The following table collects mean nearest-neighbour distance and minimum direct gap for 11 crystals of space group C2/m that contain selenium. These are calculated values, obtained with r2SCAN using VASP 6.6.1. We should keep in mind that the mean atomic mass is taken from the formula. It is not a calculated result.

| crystal | mean nearest-neighbour distance (Å) | mean atomic mass (u) | minimum direct gap (eV) |
|---|---|---|---|
| SnPb3Se4 | 3.047 | 132 | 0.350 |
| Pb6Te2SeS3 | 3.035 | 139 | 0.838 |
| Pb2SeS | 3.018 | 131 | 0.696 |
| Hg2Pb3Se5 | 2.927 | 142 | 0.477 |
| CdSn5Se6 | 2.905 | 98 | 0.286 |
| Mg6Te5Se | 2.863 | 72 | 1.055 |
| Ge3SnTe2Se2 | 2.842 | 94 | 0.235 |
| Ge6Te3Se2S | 2.821 | 84 | 0.302 |
| Cs2GeSe3 | 2.766 | 96 | 2.138 |
| Ge4TeSeS2 | 2.724 | 70 | 0.207 |
| Ge6TeSe5 | 2.663 | 80 | 0.181 |

Of all the crystals listed, SnPb3Se4 has the largest mean nearest-neighbour distance, at 3.047 Å. The smallest mean nearest-neighbour distance belongs to Ge6TeSe5, at 2.663 Å. If we compare the mean nearest-neighbour distance with the mean atomic mass, we see a general tendency for a larger mean nearest-neighbour distance to come with a higher mean atomic mass. An exception is Mg6Te5Se. Its mean nearest-neighbour distance (2.863 Å) is larger than that of Cs2GeSe3 (2.766 Å), while its mean atomic mass (72 u) is lower than that of Cs2GeSe3 (96 u). The same kind of exception appears for SnPb3Se4 and Hg2Pb3Se5. Although the mean nearest-neighbour distance of SnPb3Se4 (3.047 Å) is larger than that of Hg2Pb3Se5 (2.927 Å), the mean atomic mass of SnPb3Se4 (132 u) is lower than that of Hg2Pb3Se5 (142 u).